Minimum direct gap, mean nearest-neighbour distance and electron affinity for a set of films that contain yttrium

The minimum direct gap, mean nearest-neighbour distance and electron affinity of 21 films that contain yttrium were computed with VASP, using PBEsol, and are shown in the following table.

\begin{tabular}{lrrrrr}
\hline
crystal & crystal structure & film & minimum direct gap (eV) & mean nearest-neighbour distance (Å) & electron affinity (eV) \\
\hline
YAgTe2(100) & P-42\_1m & 10.4 Å & 0.53 & 2.7976 & 4.66 \\
LaYS3(11-20) & P3m1 & 6.7 Å & 2.18 & 2.6470 & 2.38 \\
NaYS2(11-20) & R-3m & 7.9 Å & 2.39 & 2.6455 & 2.64 \\
YN(001) & – & 7 Å, Y at the surface & 0.23 & 2.3501 & 3.00 \\
YOF(0001) & R-3m & 6.3 Å & 5.12 & 2.2728 & 1.64 \\
Y2O3(0001) & P-3m1 & 11.8 Å & 4.27 & 2.2607 & 2.21 \\
YZnPO(11-20) & R-3m & 7.7 Å & 1.42 & 2.2519 & 2.83 \\
YSc2InN4(100) & I-4m2 & 6.9 Å & 0.86 & 2.2191 & 2.90 \\
YF3(10-10) & P-3m1 & 6.8 Å & 7.32 & 2.1956 & 1.77 \\
La2LuYO6(11-20) & P3m1 & 5.6 Å & 2.62 & 2.1787 & 1.39 \\
LaLuY2O6(010) & – & 8 Å, Lu at the surface & 2.88 & 2.1498 & 1.98 \\
YCuSO(11-20) & R3m & 9.5 Å & 1.64 & 2.1481 & 2.54 \\
YScAlN3(11-20) & P3m1 & 8.0 Å & 0.94 & 2.0606 & 2.52 \\
YAuO2(10-10) & P6\_3/mmc & 6.1 Å & 2.77 & 2.0389 & 2.85 \\
YSc2AlN4(010) & Cm & 6.3 Å & 1.70 & 1.9664 & 2.12 \\
Y3AlO6(010) & Cm & 5.2 Å & 2.74 & 1.9609 & 2.03 \\
YNbO4(010) & C2/c & 10.9 Å & 3.41 & 1.9265 & 3.73 \\
YWN3(001) & C2/c & 11.6 Å & 1.65 & 1.9231 & 4.02 \\
Y2HfGeO7(010) & Cm & 9.3 Å & 3.75 & 1.9030 & 2.08 \\
YVO4(110) & I4\_1/amd & 7.5 Å & 2.72 & 1.8034 & 4.78 \\
Y3P3Se2O10(100) & – & 10 Å, Se at the surface & 1.86 & 1.7433 & 2.74 \\
\hline
\end{tabular}

No crystal in the table exceeds the mean nearest-neighbour distance of YAgTe2(100), which is 2.7976 Å, and none falls below that of Y3P3Se2O10(100), which is 1.7433 Å. Knowing the mean nearest-neighbour distance of a crystal in this table tells little about its minimum direct gap. Compare YSc2InN4(100) and YF3(10-10). Their mean nearest-neighbour distance is close (2.2191 Å against 2.1956 Å), their minimum direct gap is not (0.86 eV against 7.32 eV).